## Table of work function and surface energy for films with (0001) faces

The table lists work function and surface energy for 16 films with (0001) faces, calculated with PBEsol in Quantum ESPRESSO 7.5.

| crystal | crystal structure | film | work function (eV) | surface energy (J/m²) |
|---|---|---|---|---|
| Ta2Co9W(0001) | R-3m | 6.1 Å | 5.09 | 3.2 |
| Ru3Mo(0001) | P6_3/mmc | 8.6 Å | 4.81 | 2.8 |
| TaSi2(0001) | P6_222 | 13.1 Å | 4.27 | 2.6 |
| CoNi2(0001) | P-3m1 | 18.0 Å | 5.02 | 2.2 |
| Ti(0001) | hcp | 13.8 Å | 4.51 | 2.2 |
| Ti3Ag(0001) | P6_3/mmc | 9.6 Å | 4.34 | 1.9 |
| Zr(0001) | hcp | 7.7 Å | 4.35 | 1.8 |
| Cu(0001) | hcp | 6.2 Å | 4.87 | 1.7 |
| Ti3Pb(0001) | P6_3/mmc | 9.5 Å | 4.31 | 1.6 |
| MoSn2(0001) | P6_222 | 4.9 Å | 4.32 | 1.3 |
| In2Pt3(0001) | P6_3/mmc | 20.6 Å | 4.90 | 1.2 |
| KMo3Te3(0001) | P6_3/m | 11.4 Å | 4.41 | 0.8 |
| CuS(0001) | P6_3/mmc | 13.5 Å | 3.78 | 0.7 |
| Te(0001) | P3_121 | 4.0 Å | 4.13 | 0.6 |
| In3Ag2(0001) | P-3m1 | 11.7 Å | 4.09 | 0.6 |
| Li(0001) | hcp | 15.0 Å | 3.30 | 0.5 |

Surface energy ranges from 0.5 J/m² for Li(0001) to 3.2 J/m² for Ta2Co9W(0001). The data show a tendency for a larger work function to go with a higher surface energy. In2Pt3(0001) and TaSi2(0001) deviate from this tendency. In2Pt3(0001) has the larger work function of the two (4.90 eV against 4.27 eV), yet its surface energy is lower than that of TaSi2(0001) (1.2 J/m² against 2.6 J/m²). TaSi2(0001) and MoSn2(0001) have nearly the same work function (4.27 eV and 4.32 eV) but clearly different surface energies (2.6 J/m² and 1.3 J/m²).